For 10 films that contain gallium I ran PBE+D3(BJ) calculations in CP2K 2026.2. The table gives the resulting ionisation energy and minimum direct gap. I relaxed all crystal structures with PBE before these calculations.

\begin{tabular}{lrrrr}
\hline
crystal & crystal structure & film & ionisation energy (eV) & minimum direct gap (eV) \\
\hline
Al2GaAsN2(100) & P2\_1 & 15.5 Å & 5.38 & 1.87 \\
GaN(110) & zinc blende & 8.0 Å & 5.68 & 1.50 \\
CsGaS2(001) & C2/c & 13.8 Å & 5.21 & 2.63 \\
GaIn2AsP2(010) & Imm2 & 6.2 Å & 5.01 & 0.85 \\
Ga3AlAs4(010) & Cm & 6.1 Å & 5.37 & 0.91 \\
GaIn2SbAs2(11-20) & P3m1 & 6.6 Å & 4.79 & 0.69 \\
GaInSbAs(11-20) & R3m & 4.4 Å & 4.97 & 1.48 \\
AlGaO3(11-20) & R-3 & 4.9 Å & 6.86 & 1.94 \\
AgGaS2(110) & I-42d & 6.1 Å & 6.05 & 1.96 \\
GaInAsN(11-20) & P3m1 & 5.7 Å & 5.15 & 0.70 \\
\hline
\end{tabular}

Crystals with a higher ionisation energy mostly have a larger minimum direct gap too. Compare GaN(110) and CsGaS2(001). The ionisation energy of GaN(110) is higher (5.68 eV against 5.21 eV), but its minimum direct gap, 1.50 eV, is smaller than that of CsGaS2(001), 2.63 eV. The tendency fails likewise for GaInAsN(11-20) and GaInSbAs(11-20). Of the two, GaInAsN(11-20) has the higher ionisation energy (5.15 eV versus 4.97 eV), but its minimum direct gap is smaller, at 0.70 eV versus 1.48 eV. I split the table: 6 crystals contain arsenic, with a mean minimum direct gap of 1.08 eV. The rest have a mean of 2.01 eV.